The table lists 11 point defects in crystals that contain tin with their distance to the site's neighbours, change in volume per atom and density of states near the Fermi level. We calculate all values with r2SCAN+rVV10 in the unnamed plane-wave code.

```
crystal     crystal structure                      defect  mean distance to neighbours (Å)  change in volume (%)  DOS within 0.4 eV of the Fermi level (states/eV per atom)
Ni4CuAuSn2               R-3m                      25% Co                             2.79                  -0.4                                                        0.7
CuSn                NiAs type  Au-doped, cell of 32 atoms                             2.74                   1.5                                                        0.3
Sn                    diamond  Cu-doped, cell of 32 atoms                             2.50                  -2.2                                                        0.3
TiSnSe                   P3m1                    11.1% In                             3.24                  -0.4                                                        0.6
Si2GeSnC2                P3m1   P-doped, cell of 36 atoms                             2.35                   2.9                                                        0.1
GeSn6C5                  P3m1   N-doped, cell of 36 atoms                             2.22                   0.3                                                        0.2
AuSn                NiAs type  Zr-doped, cell of 32 atoms                             2.83                  -0.3                                                        0.4
NiCuPdSn                 Pmmm                    12.5% Ag                             2.74                   0.6                                                        0.4
SnO                    P4/nmm                    12.5% Tl                             2.57                  -0.1                                                        0.1
SiSnTe                 P4/nmm  Br-doped, cell of 24 atoms                             3.09                  -0.1                                                        0.4
Sn3Te4                   R-3m  As-doped, cell of 28 atoms                             2.99                  -0.8                                                        0.5
```

N-doped GeSn6C5 shows the smallest distance to the site's neighbours, 2.22 Å. TiSnSe with 11.1% In shows the largest, 3.24 Å. As a rule, a larger distance to the site's neighbours comes with a higher density of states near the Fermi level. The rule is a tendency, not a law.

An exception is Br-doped SiSnTe against Ni4CuAuSn2 with 25% Co: Br-doped SiSnTe has the larger distance to the site's neighbours of the two (3.09 Å against 2.79 Å), yet its density of states near the Fermi level of 0.4 states/eV per atom is lower than that of Ni4CuAuSn2 with 25% Co (0.7 states/eV per atom). A similar distance to the site's neighbours does not mean a similar density of states near the Fermi level. Ni4CuAuSn2 with 25% Co has 2.79 Å and Zr-doped AuSn has 2.83 Å, but the density of states near the Fermi level is 0.7 states/eV per atom for Ni4CuAuSn2 with 25% Co and 0.4 states/eV per atom for Zr-doped AuSn.